## Table of Poisson's ratio and mean nearest-neighbour distance for elemental crystals

The table lists the Poisson's ratio and mean nearest-neighbour distance of 10 elemental crystals, calculated with revTPSS in VASP.

```
crystal  structure  Poisson's ratio  mean nearest-neighbour distance (Å)
Fe             bcc            0.309                               2.4230
Pt             fcc            0.399                               2.7695
Mo             bcc            0.293                               2.7240
W              bcc            0.287                               2.7208
Si         diamond            0.230                               2.3548
Au             fcc            0.419                               2.8887
Pd             fcc            0.378                               2.7421
C          diamond            0.077                               1.5420
Sn         diamond            0.294                               2.8345
Ni             fcc            0.296                               2.4469
```

The mean nearest-neighbour distance is usually larger where the Poisson's ratio is higher. Compared with Mo, Fe has a higher Poisson's ratio (0.309 versus 0.293) and yet a smaller mean nearest-neighbour distance (2.4230 Å versus 2.7240 Å).